Calculated Young's modulus, transverse speed of sound and lattice parameter a of crystals of space group P31m that contain germanium

The table lists the Young's modulus, transverse speed of sound and lattice parameter a of 9 crystals of space group P31m that contain germanium. All values come from calculations with MACE-MPA-0 in MACE.

```
crystal      Young's modulus (GPa)  transverse speed of sound (km/s)   a (Å)
Si8GeSn3                        84                               2.9  7.0396
Mg3Si2GeN6                     121                               3.6  5.4869
Mg3Si2GeSb6                     18                               1.3  7.8441
Mg3Si2GeAs6                     35                               1.9  7.2210
SiGe8Sn3                        80                               2.5  7.1948
Si9Ge2Sn                       117                               3.8  6.8293
Mg3Si2GeP6                      43                               2.6  6.7940
Pt6Si2Ge                       113                               1.6  6.5362
GeSn6C5                        114                               2.6  6.4246
```

The table shows a tendency for the Young's modulus to be lower when the lattice parameter a is larger. Si8GeSn3 runs against this trend. Its lattice parameter a is larger than that of Mg3Si2GeP6 (7.0396 Å against 6.7940 Å), yet its Young's modulus is higher (84 GPa against 43 GPa). Likewise, Si9Ge2Sn has a larger lattice parameter a than Pt6Si2Ge (6.8293 Å against 6.5362 Å) and still a higher Young's modulus (117 GPa against 113 GPa). Of all entries, Mg3Si2GeSb6 has the largest lattice parameter a (7.8441 Å) and Mg3Si2GeN6 the smallest lattice parameter a (5.4869 Å). The lattice parameter a hardly differs between Si9Ge2Sn and Mg3Si2GeP6, at 6.8293 Å and 6.7940 Å, while the Young's modulus differs clearly, at 117 GPa and 43 GPa.